Below are net spin moments per atom for 8 crystals of space group P-3m1 that contain oxygen. They come from calculations with LAK, carried out in VASP. These calculations start from structures relaxed earlier with PBEsol. The mean atomic masses were worked out from the formulas alone.

```
crystal     mean atomic mass (u)  net moment per atom (μB)
Ho2TeO2                     97.9                     1.581
Ho2SeO2                     88.2                     1.600
Gd2SO2                      75.7                     2.800
Nd2O3                       67.3                     1.200
LuScMn2O6                   42.6                     0.800
BaSr2Mn3O9                  41.4                     0.611
LaScMn2O6                   39.0                     0.800
ScMn2InO6                   36.6                     0.800
```

The largest net spin moment per atom in the table belongs to Gd2SO2 (2.800 μB), the smallest to BaSr2Mn3O9 (0.611 μB). On the whole, the net spin moment per atom rises with the mean atomic mass: where the mean atomic mass is higher, the net spin moment per atom is mostly larger too. Compare Ho2TeO2 and Gd2SO2: mean atomic mass 97.9 u and 75.7 u, net spin moment per atom 1.581 μB and 2.800 μB. Here the crystal with the higher mean atomic mass has the smaller net spin moment per atom, against the trend.